The formation energy and lattice parameter a of crystals of space group Pmmm that contain selenium compared

Consider the 9 crystals of space group Pmmm that contain selenium in the table below, whose formation energy and lattice parameter a have been obtained from r2SCAN calculations run in VASP 6.6.1.

```
crystal      formation energy (eV/atom)   a (Å)
SiGeSn2Se8                      -0.0751  3.8166
Ge3SnSe4                        -0.1886  4.0437
CdHg2SnSe4                      -0.3316  4.1014
CdPb3Te3Se                      -0.5143  4.4637
Cd4TeSe2S                       -0.5750  4.0224
Mg3HgTe2Se2                     -0.8481  4.1291
ZrHf3Se8                        -1.1362  4.8080
Ca3GeSe4                        -1.7394  4.1558
Ca3PbSe4                        -1.8940  4.2427
```

There is a general tendency for the lattice parameter a to be smaller in crystals whose formation energy is higher, even if not every pair follows it. One exception is CdHg2SnSe4 compared with Cd4TeSe2S. Its formation energy of -0.3316 eV/atom exceeds the -0.5750 eV/atom of Cd4TeSe2S, while its lattice parameter a of 4.1014 Å is larger than the 4.0224 Å of Cd4TeSe2S. The same kind of reversal occurs for CdPb3Te3Se relative to Mg3HgTe2Se2. Here CdPb3Te3Se is the crystal with the higher formation energy, -0.5143 eV/atom as opposed to -0.8481 eV/atom, while its lattice parameter a turns out to be larger than that of Mg3HgTe2Se2 (4.4637 Å against 4.1291 Å). The lattice parameter a is largest for ZrHf3Se8, at 4.8080 Å, and smallest for SiGeSn2Se8, at 3.8166 Å.